Calculated values (PBE, CP2K) of the density of states near the Fermi level, work function and net spin moment per atom are listed for 12 films with (110) faces.

| crystal | crystal structure | film | DOS within 0.2 eV of the Fermi level (states/eV per atom) | work function (eV) | net moment per atom (μB) |
|---|---|---|---|---|---|
| Co3Ir2Si5(110) | – | 10 Å, Ir at the surface | 0.40 | 4.71 | 0.2 |
| Fe2CoAu(110) | Pmmm | 8.7 Å | 0.97 | 4.70 | 1.9 |
| Fe(110) | – | 8 Å, Fe at the surface | 1.02 | 4.68 | 2.6 |
| FeNi3B2(110) | Fmm2 | 5.4 Å | 0.81 | 4.61 | 0.5 |
| MnPtSb(110) | – | 11 Å, Mn at the surface | 0.43 | 4.55 | 1.4 |
| Co2Pd(110) | I4/mmm | 7.5 Å | 1.07 | 4.40 | 1.4 |
| CoMoSi(110) | half-Heusler | 3.9 Å | 1.10 | 4.30 | 0.1 |
| TiCo(110) | – | 8 Å, Ti at the surface | 0.77 | 4.12 | 0.1 |
| Sc2Mn3Pt5Sb5(110) | – | 11 Å, Sc at the surface | 0.32 | 4.01 | 0.8 |
| Hf2V3B5(110) | – | 8 Å, Hf at the surface | 0.68 | 3.71 | 0.0 |
| Li3Al2Fe3(110) | – | 8 Å, Li at the surface | 0.68 | 3.44 | 0.8 |
| MnO(110) | rock salt | 4.7 Å | 0.54 | 3.32 | 2.3 |

Sorting by net spin moment per atom gives no clear order in the work function. Net spin moment per atom: maximum 2.6 μB (Fe(110)), minimum 0.0 μB (Hf2V3B5(110)).